# Table of band gaps for crystals that contain tin

The table lists band gaps for 15 crystals that contain tin, calculated with HSE06@PBE in GPAW. Geometries come from a prior relaxation with PBE. The mean atomic mass column comes from the formula alone.

```
crystal	structure	band gap (eV)	mean atomic mass (u)
SnPbTeS	C2/m	0.4	121
Sr3CaHg2Sn2	P-4m2	0.4	118
Na2SnPbI6	P4/m	1.5	113
SnPb2SeS2	P3m1	0.5	113
HgSnPb4S6	P-3m1	0.7	112
PbSnS3	Pnma	1.7	84
SrHf2SnO6	P4/mmm	4.2	66
Rb2Sn2O3	R-3m	1.9	65
TaSn2SbO6	I4/m	1.5	64
BaSrZrSnO6	Pmm2	4.9	53
Hf2SiSnO8	Cmm2	4.5	53
HfGeSn2O8	Cm	3.5	51
GeSnO4	I-4	4.4	43
Ge3SnO8	Cmmm	2.6	39
Si2SnCO8	Pmmm	2.2	26
```

Although SrHf2SnO6 and Rb2Sn2O3 have almost equal mean atomic mass (66 u, 65 u), the band gap is 4.2 eV for SrHf2SnO6 and 1.9 eV for Rb2Sn2O3. In most cases a crystal with a higher mean atomic mass has a smaller band gap. BaSrZrSnO6 is an exception: its mean atomic mass is higher than that of Si2SnCO8 (53 u against 26 u), yet its band gap is larger (4.9 eV against 2.2 eV). The mean band gap is 3.3 eV among the 9 crystals that contain oxygen and 0.9 eV among the others.